For 12 point defects in crystals that contain sulfur, the table gives the change in volume per atom and maximum gap near the Fermi level as calculated with PBEsol in Quantum ESPRESSO.

```
crystal	crystal structure	defect	change in volume (%)	max. gap near the Fermi level (eV)
K2Sb4S7	C2/c	Pb-doped, cell of 26 atoms	0.19	0.9
CaS	rock salt	12.5% P	1.05	1.5
Cd2TeS	P3m1	12.5% Al	-0.52	0.3
ZnS	P6_3mc	4.17% F	-0.57	1.3
NaH3SO5	Cc	5% N	0.53	3.4
Zr2SN2	P6_3/mmc	As-doped, cell of 30 atoms	1.07	0.4
BeCd3SeS3	R3m	Cl-doped, cell of 32 atoms	0.85	1.2
SrS	rock salt	I-doped, cell of 32 atoms	1.48	2.3
ZrSO	P2_13	12.5% N	0.18	2.2
Bi2SO2	I4/mmm	F-doped, cell of 25 atoms	1.34	0.7
LiNbS3	R-3	Cd-doped, cell of 30 atoms	0.83	0.7
MnSO4	Cmcm	4.17% N	-1.88	0.7
```

In this table, maximum gap near the Fermi level and change in volume per atom show no clear relation. For change in volume per atom, the values run between -1.88 % for MnSO4 with 4.17% N and 1.48 % for I-doped SrS.